Computed elastic constant C12, elastic constant C11 and mean nearest-neighbour distance for crystals that contain lithium

The table below lists the elastic constant C12, elastic constant C11 and mean nearest-neighbour distance of 15 crystals that contain lithium. I calculated all values with PET-MAD-S 1.6 in UPET 0.3.1.

```
crystal,C12 (GPa),C11 (GPa),mean nearest-neighbour distance (Å)
Li2AuSn (F-43m),54,77.95,2.81
LiLu (CsCl type),40,73.34,3.08
NaLiTaVO6 (R3),82,213.66,1.88
Li2WPbO6 (P4/m),113,192.93,2.02
Li2Ga4PtRh (R-3m),73,175.43,2.60
Li3Mg5 (Im-3m),26,36.28,3.00
LiHg (CsCl type),33,42.47,2.86
LiTa2SbN4 (I-4m2),154,449.30,2.20
LiBiTe2 (R3m),31,24.99,2.84
LiCuBrF (R3m),36,42.65,2.14
LiTl2Bi (Heusler),26,18.49,3.35
Li2AlCuAs2 (R3m),35,142.70,2.46
LiPbH3 (cubic perovskite),24,94.66,2.03
Li7Mg (Im-3m),13,15.72,3.02
Li6WSiS8 (P-42m),2,27.31,2.26
```

The mean nearest-neighbour distance ranges from 1.88 Å for NaLiTaVO6 up to 3.35 Å for LiTl2Bi. In most cases, the crystal with the higher elastic constant C11 has the smaller mean nearest-neighbour distance. One counterexample is LiLu compared with LiBiTe2. Its elastic constant C11 is higher (73.34 GPa versus 24.99 GPa), while its mean nearest-neighbour distance is larger (3.08 Å versus 2.84 Å). For LiHg the elastic constant C11 is 42.47 GPa, for LiCuBrF it is 42.65 GPa, nearly the same value. The mean nearest-neighbour distance, in contrast, is 2.86 Å for LiHg and 2.14 Å for LiCuBrF. Calculations of this kind do not show whether all of these crystals can be made, and some exist only on paper.